Each row below is one of 8 crystals of space group Cm, with its volume per atom and formation energy as calculated by VASP using PBE+D3(BJ).

| crystal | volume per atom (Å³) | formation energy (eV/atom) |
|---|---|---|
| AlInTe3 | 29.01 | -0.27 |
| Zr2HfSnS8 | 22.07 | -1.36 |
| VInSe2S2 | 21.78 | -0.49 |
| GaSb3Te4Se2 | 28.46 | -0.19 |
| NbW2SeS5 | 18.00 | -0.96 |
| GaCuBr2Cl2 | 23.02 | -0.79 |
| InBiSb2Te6 | 31.69 | -0.18 |
| Ta2W2Se7S | 20.31 | -0.72 |

As a rule of thumb for this set, the larger the volume per atom, the higher the formation energy, with some exceptions. An example that goes the other way: the volume per atom of Zr2HfSnS8 (22.07 Å³) is larger than that of Ta2W2Se7S (20.31 Å³), and still Zr2HfSnS8 has a lower formation energy, -1.36 eV/atom compared with -0.72 eV/atom. Similar volume per atom does not guarantee similar formation energy: Zr2HfSnS8 has 22.07 Å³ and -1.36 eV/atom, while VInSe2S2 has 21.78 Å³ and -0.49 eV/atom.